Calculated mean nearest-neighbour distances of crystals with the antifluorite structure

The following table collects mean nearest-neighbour distances for 11 crystals with the antifluorite structure. These are calculated values, obtained with SevenNet-0 using SevenNet 0.13.0. Unlike the other columns, the mean atomic mass does not come from the calculations but from the formula of each crystal.

```
crystal  mean atomic mass (u)  mean nearest-neighbour distance (Å)
Na2Se                      42                               2.9823
Li2O                       10                               2.0175
Ir2P                      138                               2.4228
Al2Pt                      83                               2.5756
In2Pt                     142                               2.8089
Pd2Si                      80                               2.4871
Rb2Te                     100                               3.7299
Ga2Pt                     112                               2.5997
K2Se                       52                               3.3570
Rh2P                       79                               2.4118
K2O                        31                               2.8017
```

The mean nearest-neighbour distance of Rb2Te, 3.7299 Å, is the largest in the table, while that of Li2O, 2.0175 Å, is the smallest. The mean nearest-neighbour distance and the mean atomic mass seem to vary independently of each other in this table.